Using PBEsol in the unnamed plane-wave code, we calculate the density, minimum optical phonon frequency, bulk modulus and Drude plasma energy for each of 10 crystals of space group F-43m. The table shows the values.

<table>
<tr><th>crystal</th><th>density (g/cm³)</th><th>min. optical phonon at Γ (cm⁻¹)</th><th>bulk modulus (GPa)</th><th>Drude plasma energy (eV)</th></tr>
<tr><td>TaAlWMo</td><td>12.8</td><td>104.92</td><td>225</td><td>5.6</td></tr>
<tr><td>TiNbRhMo</td><td>9.2</td><td>195.19</td><td>223</td><td>4.1</td></tr>
<tr><td>AlCuWMo</td><td>10.7</td><td>165.49</td><td>209</td><td>5.4</td></tr>
<tr><td>GaAgPtRu</td><td>13.4</td><td>128.49</td><td>208</td><td>4.9</td></tr>
<tr><td>AlAgPtRu</td><td>12.3</td><td>137.32</td><td>206</td><td>4.9</td></tr>
<tr><td>TiAlCuRh</td><td>7.3</td><td>116.67</td><td>179</td><td>3.8</td></tr>
<tr><td>AlCu2Mo</td><td>7.8</td><td>170.65</td><td>162</td><td>3.9</td></tr>
<tr><td>Cu4PdSn</td><td>9.9</td><td>61.55</td><td>146</td><td>6.0</td></tr>
<tr><td>Cu4AuSn</td><td>11.3</td><td>48.64</td><td>139</td><td>7.1</td></tr>
<tr><td>Cu4AgSn</td><td>9.6</td><td>66.06</td><td>131</td><td>6.7</td></tr>
</table>

We see minimum optical phonon frequency and Drude plasma energy move in opposite directions in most rows: a crystal with a higher minimum optical phonon frequency usually has a lower Drude plasma energy. AlCuWMo and TiAlCuRh go against this tendency: AlCuWMo has the higher minimum optical phonon frequency (165.49 cm⁻¹ against 116.67 cm⁻¹), yet its Drude plasma energy is higher, 5.4 eV against 3.8 eV. Averaged over the 3 crystals that contain tin, the Drude plasma energy is 6.6 eV, against 4.7 eV for the remaining crystals.